The table below lists the elastic constant C44 and elastic constant C13 of 15 crystals that contain osmium. All values were calculated with PET-OMat-S using UPET.

| crystal | C44 (GPa) | C13 (GPa) |
|---|---|---|
| OsTcO6 (P4/mmm) | 69 | 52.15 |
| Sr2MnOsO6 (P4/mmm) | 71 | 77.07 |
| Fe6RuOsC8 (R3) | 100 | 84.39 |
| Mn6PtOsN2 (P4/mmm) | 75 | 91.28 |
| Sr2ZnOsO6 (P4/mmm) | 58 | 91.36 |
| Os4Si3Ge (R3) | 61 | 109.70 |
| LaOs3Sn2 (P6/mmm) | 71 | 114.12 |
| Li2IrOsO6 (R-3) | 109 | 125.49 |
| Li2IrOsO6 (R3) | 95 | 126.39 |
| MgOsO3 (R-3) | 93 | 127.19 |
| LiAgOs2O6 (R32) | 88 | 137.62 |
| LaOs3Si2 (P6/mmm) | 101 | 156.59 |
| Ta4Fe2IrOs (R-3m) | 47 | 177.68 |
| MgHfOs2C4 (P4mm) | 31 | 182.94 |
| NiPt2Os (P4/mmm) | 123 | 206.13 |

If we compare the elastic constant C13 with the elastic constant C44, no clear pattern appears in this set of crystals. Of all the crystals listed, NiPt2Os has the highest elastic constant C13, at 206.13 GPa. The lowest elastic constant C13 belongs to OsTcO6, at 52.15 GPa.